**Tabulated Fermi velocity and density of states near the Fermi level of crystals with the rock-salt structure**

Listed below are 10 crystals with the rock-salt structure together with their Fermi velocity and density of states near the Fermi level. These values were obtained from PBE calculations in FLEUR. Structural relaxation was carried out in advance with LDA, not with the method used for the values reported here. The mean atomic mass is not a calculated result. It follows directly from the chemical formula.

| crystal | mean Fermi velocity (×10⁵ m/s) | mean atomic mass (u) | DOS within 0.2 eV of the Fermi level (states/eV per atom) |
|---|---|---|---|
| TbAs | 0.4 | 116.9 | 4.68 |
| ErAs | 0.4 | 121.1 | 7.95 |
| CoO | 1.5 | 37.5 | 1.93 |
| FeO | 3.2 | 35.9 | 0.64 |
| VN | 4.6 | 32.5 | 0.80 |
| ScBi | 6.6 | 127.0 | 0.19 |
| ScSb | 7.0 | 83.4 | 0.18 |
| NbN | 8.7 | 53.5 | 0.47 |
| TaN | 10.0 | 97.5 | 0.40 |
| GaSi | 13.6 | 48.9 | 0.41 |

A tendency is apparent: where the density of states near the Fermi level is higher, the Fermi velocity is usually lower. One exception is GaSi, compared with ScSb. Although the density of states near the Fermi level of GaSi is higher (0.41 states/eV per atom against 0.18 states/eV per atom), its Fermi velocity (13.6 ×10⁵ m/s) is higher than that of ScSb (7.0 ×10⁵ m/s). The results for NbN and ScBi do not follow the tendency either. NbN shows the higher density of states near the Fermi level of the two (0.47 states/eV per atom compared with 0.19 states/eV per atom), whereas its Fermi velocity, at 8.7 ×10⁵ m/s, is higher than the value of 6.6 ×10⁵ m/s obtained for ScBi.